Here we compare 16 crystals of space group P4/mmm. We calculate their elastic constant C33, transverse speed of sound and longitudinal speed of sound with PET-OMat-S, using UPET 0.3.1.

<table>
<tr><th>crystal</th><th>C33 (GPa)</th><th>transverse speed of sound (km/s)</th><th>longitudinal speed of sound (km/s)</th></tr>
<tr><td>ZrTaCN</td><td>519</td><td>3.865</td><td>6.75</td></tr>
<tr><td>CsYZr2O6</td><td>327</td><td>3.494</td><td>6.50</td></tr>
<tr><td>YHfN2</td><td>437</td><td>3.896</td><td>6.46</td></tr>
<tr><td>Al5Co4Pt</td><td>230</td><td>3.433</td><td>6.23</td></tr>
<tr><td>TaWC2</td><td>687</td><td>3.348</td><td>6.15</td></tr>
<tr><td>LiAl3Ni12</td><td>213</td><td>3.178</td><td>6.05</td></tr>
<tr><td>TaAl2Co</td><td>249</td><td>3.044</td><td>5.57</td></tr>
<tr><td>Al3RhIr2</td><td>313</td><td>2.969</td><td>5.51</td></tr>
<tr><td>Co2IrRu</td><td>357</td><td>3.212</td><td>5.48</td></tr>
<tr><td>NbRu</td><td>285</td><td>2.210</td><td>5.39</td></tr>
<tr><td>Al6PtRh4Ir</td><td>202</td><td>2.509</td><td>5.33</td></tr>
<tr><td>Mn4Fe5Pt</td><td>166</td><td>2.460</td><td>5.05</td></tr>
<tr><td>LaGa5Fe</td><td>130</td><td>2.718</td><td>4.55</td></tr>
<tr><td>PdIrSi2</td><td>212</td><td>1.117</td><td>4.30</td></tr>
<tr><td>MgPt2W</td><td>242</td><td>2.370</td><td>4.27</td></tr>
<tr><td>BaSrPCl</td><td>86</td><td>2.354</td><td>4.09</td></tr>
</table>

We find the highest elastic constant C33 for TaWC2, at 687 GPa, and the lowest elastic constant C33 for BaSrPCl, at 86 GPa. The elastic constant C33 and the longitudinal speed of sound mostly go up together in this table. Co2IrRu and Al5Co4Pt break the tendency. The elastic constant C33 is higher for Co2IrRu (357 GPa, against 230 GPa), while the longitudinal speed of sound is lower for Co2IrRu (5.48 km/s, against 6.23 km/s). Another exception appears when we compare NbRu with LiAl3Ni12. Although NbRu shows the higher elastic constant C33 (285 GPa against 213 GPa for LiAl3Ni12), its longitudinal speed of sound is lower, with 5.39 km/s against 6.05 km/s. The mean elastic constant C33 comes to 485 GPa for the 3 crystals that contain tantalum, against 246 GPa for the rest. LiAl3Ni12 and PdIrSi2 have nearly the same elastic constant C33, 213 GPa and 212 GPa, yet their longitudinal speed of sound differs clearly: 6.05 km/s against 4.30 km/s.